The table gives densities of states near the Fermi level of 6 crystals of space group P-6m2 that contain chlorine. These are calculated values, obtained with PBEsol in CP2K 2026.2. Geometry relaxation was done with a different method, rev-vdW-DF2, before these calculations. Mean atomic mass is included for reference. It is derived from the formula alone.

| crystal | mean atomic mass (u) | DOS within 0.2 eV of the Fermi level (states/eV per atom) |
|---|---|---|
| TiWP2Cl2 | 61 | 0.769 |
| VWP2Cl2 | 61 | 0.729 |
| CrWP2Cl2 | 61 | 0.816 |
| WMoP2Cl2 | 69 | 0.698 |
| RuWP2Cl2 | 70 | 0.457 |
| WPCl | 83 | 0.671 |

The density of states near the Fermi level of CrWP2Cl2 is the highest in the set (0.816 states/eV per atom). The density of states near the Fermi level of RuWP2Cl2 is the lowest (0.457 states/eV per atom). The trend is negative. Crystals whose mean atomic mass is higher usually show a lower density of states near the Fermi level. The trend fails for WPCl and RuWP2Cl2. Of the two, WPCl has the higher mean atomic mass, at 83 u against 70 u. Yet its density of states near the Fermi level of 0.671 states/eV per atom is higher than the 0.457 states/eV per atom of RuWP2Cl2.